## The ionisation energy and band gap of selected films that contain gallium, as calculated

The table below collects the ionisation energy and band gap for 11 films that contain gallium. Every value comes from an LDA calculation carried out in SIESTA. The crystal structures used here had already been relaxed with PBEsol before these calculations were run.

| crystal | crystal structure | film | ionisation energy (eV) | band gap (eV) |
|---|---|---|---|---|
| GaAlAs2(11-20) | R3m | 6.0 Å | 5.3 | 0.25 |
| GaTlTe2(101) | I4/mcm | 5.3 Å | 5.0 | 0.67 |
| ScGa2InN4(11-20) | P3m1 | 5.0 Å | 5.0 | 0.99 |
| Ga2SeS(100) | Pmn2_1 | 7.5 Å | 5.8 | 1.26 |
| LiGaS2(11-20) | P3m1 | 15.2 Å | 5.8 | 1.28 |
| AlGaInN3(010) | Cm | 9.8 Å | 5.5 | 1.35 |
| MgGaInO4(11-20) | R3m | 5.0 Å | 6.0 | 1.55 |
| Al2GaIn2As5(11-20) | R3m | 4.1 Å | 5.5 | 1.72 |
| AlGa2In2P5(11-20) | R3m | 4.0 Å | 5.6 | 1.87 |
| Ga3AlN4(010) | Cm | 6.3 Å | 6.1 | 2.15 |
| ScZnGaO4(11-20) | R3m | 8.2 Å | 6.1 | 2.64 |

Across the table, crystals with a larger band gap tend to have a higher ionisation energy as well, although the trend is not strict. One departure from this trend is Al2GaIn2As5(11-20): its band gap of 1.72 eV is larger than that of Ga2SeS(100) (1.26 eV), yet its ionisation energy, 5.5 eV, is lower than the 5.8 eV of Ga2SeS(100). The same kind of departure appears when AlGa2In2P5(11-20) is compared with MgGaInO4(11-20). The band gap of AlGa2In2P5(11-20) is larger, at 1.87 eV versus 1.55 eV, while its ionisation energy is lower, at 5.6 eV versus 6.0 eV.